We calculate the volume per atom and density of 10 crystals of space group Fmmm with MEAM in LAMMPS, and the following table reports the results. Unlike the other columns, the mean atomic mass requires no calculation, since the formula determines it.

```
crystal,mean atomic mass (u),volume per atom (Å³),density (g/cm³)
MnFe2,55.5,11.890,7.76
Fe4Co,56.5,11.601,8.08
Fe2Co,56.9,11.505,8.21
Mn5Fe4Co6Ni,56.9,11.536,8.19
MnFe2Co2,56.9,11.560,8.17
Fe3Co2,57.1,11.457,8.27
FeNi,57.3,11.494,8.27
Mn2Fe3Ni7,57.4,11.470,8.30
MnFe4Co6Ni5,57.8,11.308,8.49
FeCo7Ni8,58.6,11.079,8.79
```

The volume per atom spans a range from 11.079 Å³ for FeCo7Ni8 to 11.890 Å³ for MnFe2. A larger volume per atom tends to go with a lower density in this table. One exception concerns Mn2Fe3Ni7 and Fe3Co2: Mn2Fe3Ni7 has the larger volume per atom, 11.470 Å³ compared with 11.457 Å³, but its density, 8.30 g/cm³, is higher than the 8.27 g/cm³ of Fe3Co2. Averaged over the 5 crystals that contain nickel, the volume per atom is 11.377 Å³. For the rest of the table it is 11.603 Å³.